### Table of volume per atom, Young's modulus and elastic constant C12 for crystals of four elements

The table lists the volume per atom, Young's modulus and elastic constant C12 of 12 crystals of four elements. All values were calculated with PET-OMat-S in UPET 0.3.1.

```
crystal	structure	volume per atom (Å³)	Young's modulus (GPa)	C12 (GPa)
Sc2FeNiO6	R3	10.994	146	148.25
BaMoB2O6	R-3	13.227	79	95.43
NbAlWC	P-3m1	14.176	256	91.95
NiPd3PtSi5	P4mm	13.773	31	163.93
Hf3Nb3CN5	P3m1	11.476	341	161.18
TiCu2AgW	I4mm	14.737	124	104.09
MgAg2SiSe4	I-42m	25.824	40	42.12
FeNi3PdPt3	P-4m2	13.424	204	169.68
Mn3GaFe3Bi	P-6m2	13.681	101	58.73
Mg2ZnCdTe4	P3m1	33.764	37	29.17
Ag2HgSiTe4	I-42m	32.527	37	32.09
LaCrFeO4	R3m	14.259	103	115.17
```

Among these crystals, the elastic constant C12 is highest for FeNi3PdPt3 (169.68 GPa). It is lowest for Mg2ZnCdTe4 (29.17 GPa). As a rule, a larger volume per atom goes with a lower elastic constant C12 in this table.

NiPd3PtSi5 and BaMoB2O6 go against this tendency. The volume per atom of NiPd3PtSi5 is larger, at 13.773 Å³ against 13.227 Å³. Yet its elastic constant C12 is higher, at 163.93 GPa against 95.43 GPa. Likewise, TiCu2AgW has a larger volume per atom than Mn3GaFe3Bi, with 14.737 Å³ against 13.681 Å³. Despite this, the elastic constant C12 of TiCu2AgW is higher than that of Mn3GaFe3Bi, with 104.09 GPa against 58.73 GPa.

Not every crystal here has necessarily been made. The calculations cannot tell us which ones can be. Some exist only on paper.